Calculated values of effective hole mass and band gap for 15 crystals of three elements follow. Method: PBE+D4. Program: VASP 6.6.1.

```
crystal,structure,hole mass (mₑ),band gap (eV)
InAlSb2,P-4m2,0.09,0.5
AlIn2N3,Cmc2_1,0.30,0.7
AlInAs2,P-4m2,0.12,0.7
CsLi2Sb,Heusler,0.21,0.7
Ba2BeN2,I4/mmm,0.87,0.8
Hg3SeS2,C2,1.72,0.9
GaInS2,R3m,0.29,0.9
RbLi2Sb,Heusler,0.22,1.2
Al5AuS8,F-43m,0.89,1.2
Ga3InS4,P3m1,0.36,1.3
Ba4TeSe3,Pm-3m,0.43,1.8
KAgI2,P-3m1,0.81,2.3
KAgCl2,P-3m1,1.53,2.6
Cd2BrCl3,P3m1,1.08,2.9
Li2MgO2,P-3m1,1.25,5.0
```

Where the effective hole mass is larger, the band gap is usually larger too. Hg3SeS2 has a larger effective hole mass than KAgI2 (1.72 mₑ against 0.81 mₑ). Its band gap is nevertheless smaller: 0.9 eV against 2.3 eV. The mean effective hole mass is 0.23 mₑ among the 5 crystals that contain indium and 0.90 mₑ among the others. Of all entries, Hg3SeS2 shows the largest effective hole mass (1.72 mₑ) and InAlSb2 the smallest effective hole mass (0.09 mₑ).